This table holds calculated distance to the site's neighbours and change in volume per atom for 14 phosphorus-doped crystals. The method was MACE-MPA-0, and the program MACE 0.3.16.

| crystal | crystal structure | defect | mean distance to neighbours (Å) | change in volume (%) |
|---|---|---|---|---|
| Mo3Sb7 | Im-3m | P-doped, cell of 40 atoms | 2.8185 | -0.9 |
| HgSe | R3m | P-doped, −1.2% biaxial strain in the (111) plane, cell of 32 atoms | 2.4341 | -0.8 |
| AlIn2As3 | I-4m2 | P-doped, cell of 30 atoms | 2.4965 | -0.8 |
| Si3Ge2 | Cm | P-doped, cell of 30 atoms | 2.3728 | -0.8 |
| ZnCdSeS | P3m1 | P-doped, cell of 32 atoms | 2.4332 | -0.6 |
| SiGe7 | P-43m | P-doped, cell of 32 atoms | 2.4051 | -0.5 |
| NiS2 | Pa-3 | P-doped, cell of 24 atoms | 2.2772 | -0.1 |
| Ca2CdHgS4 | P3m1 | P-doped, cell of 32 atoms | 2.6187 | 0.0 |
| TiSiC2 | P3m1 | P-doped, cell of 36 atoms | 2.2886 | 2.0 |
| NbSiC2 | R3m | P-doped, cell of 28 atoms | 2.2516 | 2.1 |
| InAlN2 | Cm | P-doped, cell of 36 atoms | 2.3502 | 3.1 |
| BaCu2O2 | I4_1/amd | P-doped, cell of 30 atoms | 2.1356 | 3.3 |
| Ti3CrN4 | P4/mmm | P-doped, cell of 32 atoms | 2.2407 | 3.4 |
| ZrTi3O8 | P2 | P-doped, cell of 24 atoms | 2.2075 | 6.3 |

The change in volume per atom ranges from -0.9 % for P-doped Mo3Sb7 to 6.3 % for P-doped ZrTi3O8. As a tendency, the crystals whose distance to the site's neighbours is larger show a smaller change in volume per atom. Against the tendency, P-doped Ca2CdHgS4 shows a larger distance to the site's neighbours than P-doped Si3Ge2 (2.6187 Å against 2.3728 Å) together with a larger change in volume per atom (0.0 % against -0.8 %).